The table below covers 15 films that contain antimony and gives the mean nearest-neighbour distance and surface energy of each. SevenNet-l3i5 calculations in SevenNet supply every value.

| crystal | crystal structure | film | mean nearest-neighbour distance (Å) | surface energy (J/m²) |
|---|---|---|---|---|
| KAg2SbTe4(100) | I-42m | 14.6 Å | 2.856 | 0.12 |
| SnSb(001) | rock salt | 9.1 Å | 3.020 | 0.27 |
| GaInSb2(11-20) | P3m1 | 6.7 Å | 2.696 | 0.30 |
| Ga2InSb2As(11-20) | P3m1 | 8.8 Å | 2.604 | 0.32 |
| In3Sb2As(11-20) | P3m1 | 6.8 Å | 2.771 | 0.32 |
| In3SbAsP(11-20) | P3m1 | 4.4 Å | 2.644 | 0.33 |
| AlSb(100) | I-4m2 | 10.9 Å | 2.873 | 0.36 |
| Al4GaSb5(100) | Imm2 | 4.4 Å | 2.645 | 0.42 |
| Al2Ga3Sb4P(100) | Imm2 | 6.4 Å | 2.564 | 0.48 |
| Ga3SbAs2(010) | Imm2 | 6.3 Å | 2.514 | 0.59 |
| CoSbS(100) | Pmn2_1 | 3.6 Å | 2.294 | 0.68 |
| RuSbTe(001) | P2_1/c | 12.1 Å | 2.602 | 0.73 |
| LaAlNiSb(100) | Pmn2_1 | 6.3 Å | 2.641 | 0.76 |
| Sb3N5(001) | Cmcm | 10.4 Å | 2.056 | 1.33 |
| Zr2Co2SbP(11-20) | R3m | 4.2 Å | 2.403 | 1.47 |

Crystals with a larger mean nearest-neighbour distance mostly have a lower surface energy. The tendency does not hold for AlSb(100) and GaInSb2(11-20). Although AlSb(100) has a larger mean nearest-neighbour distance (2.873 Å, against 2.696 Å for GaInSb2(11-20)), its surface energy of 0.36 J/m² is higher than the 0.30 J/m² of GaInSb2(11-20). For the 4 crystals that contain indium, the surface energy averages 0.32 J/m², compared with 0.66 J/m² for the rest.